Calculated densities of states near the Fermi level of crystals of space group Pm

This table gives calculated values of densities of states near the Fermi level for 10 crystals of space group Pm. The calculations were done with PBE in CP2K 2026.2. The mean atomic mass is fixed by the formula alone, so it does not depend on the calculations.

```json
[
  {"crystal": "Ti3CoSi4", "DOS within 0.2 eV of the Fermi level (states/eV per atom)": 0.582, "mean atomic mass (u)": 39.4},
  {"crystal": "GeC", "DOS within 0.2 eV of the Fermi level (states/eV per atom)": 0.226, "mean atomic mass (u)": 42.3},
  {"crystal": "TiNi3Si3Ge", "DOS within 0.2 eV of the Fermi level (states/eV per atom)": 0.625, "mean atomic mass (u)": 47.6},
  {"crystal": "AlGaSbN", "DOS within 0.2 eV of the Fermi level (states/eV per atom)": 0.228, "mean atomic mass (u)": 58.1},
  {"crystal": "ZrTi2WSi4", "DOS within 0.2 eV of the Fermi level (states/eV per atom)": 0.536, "mean atomic mass (u)": 60.4},
  {"crystal": "Al4NiPtRu2", "DOS within 0.2 eV of the Fermi level (states/eV per atom)": 0.563, "mean atomic mass (u)": 70.5},
  {"crystal": "Nb3WSi4", "DOS within 0.2 eV of the Fermi level (states/eV per atom)": 0.595, "mean atomic mass (u)": 71.9},
  {"crystal": "Zr2HfWSi4", "DOS within 0.2 eV of the Fermi level (states/eV per atom)": 0.516, "mean atomic mass (u)": 82.1},
  {"crystal": "Ni2PdPtGe4", "DOS within 0.2 eV of the Fermi level (states/eV per atom)": 0.310, "mean atomic mass (u)": 88.7},
  {"crystal": "ZrHf2Ta3Sb2", "DOS within 0.2 eV of the Fermi level (states/eV per atom)": 1.077, "mean atomic mass (u)": 154.3}
]
```

- The highest density of states near the Fermi level in this table is that of ZrHf2Ta3Sb2, 1.077 states/eV per atom, while the lowest is that of GeC, 0.226 states/eV per atom.
- Knowing the mean atomic mass of a crystal in this table tells us little about its density of states near the Fermi level.
- Splitting the table in two is useful here: the 3 crystals that contain zirconium average 0.710 states/eV per atom in density of states near the Fermi level, and the others average 0.447 states/eV per atom.